For 11 crystals that contain calcium, we calculated the band gap and formation energy with AM05, using SIESTA, and collect the results in the following table. The column with the mean atomic mass contains no calculated values. These follow from the formula of each crystal.

| crystal | band gap (eV) | formation energy (eV/atom) | mean atomic mass (u) |
|---|---|---|---|
| Ca2ZrSnO6 (P4/mmm) | 3.332 | -2.66 | 38.61 |
| Ca3ZnO4 (Cmmm) | 3.059 | -2.62 | 31.20 |
| CaTiO3 (P4mm) | 2.068 | -3.31 | 27.19 |
| BaCa3S4 (Pm-3m) | 2.031 | -2.11 | 48.23 |
| CaZn3O4 (Pm-3m) | 0.894 | -1.75 | 37.53 |
| CaGa2Te4 (Cccm) | 0.258 | -0.69 | 98.56 |
| CaZnTe2 (P-31m) | 0.000 | -0.79 | 90.16 |
| Ca3SnO (Pm-3m) | 0.000 | -1.72 | 50.99 |
| CaGe2Sn (P4/mmm) | 0.000 | -0.33 | 76.01 |
| CaMg (R-3m) | 0.000 | 0.05 | 32.19 |
| CaFe2As2 (I4/mmm) | 0.000 | -0.53 | 60.32 |

In most cases, a larger band gap goes together with a lower formation energy. CaGa2Te4 is an exception to this trend: its band gap is larger than that of Ca3SnO (0.258 eV against 0.000 eV), yet its formation energy is higher (-0.69 eV/atom against -1.72 eV/atom). The mean band gap is 1.871 eV for the 5 crystals that contain oxygen and 0.382 eV for all other entries.

Band gaps calculated with AM05 are usually smaller than measured ones.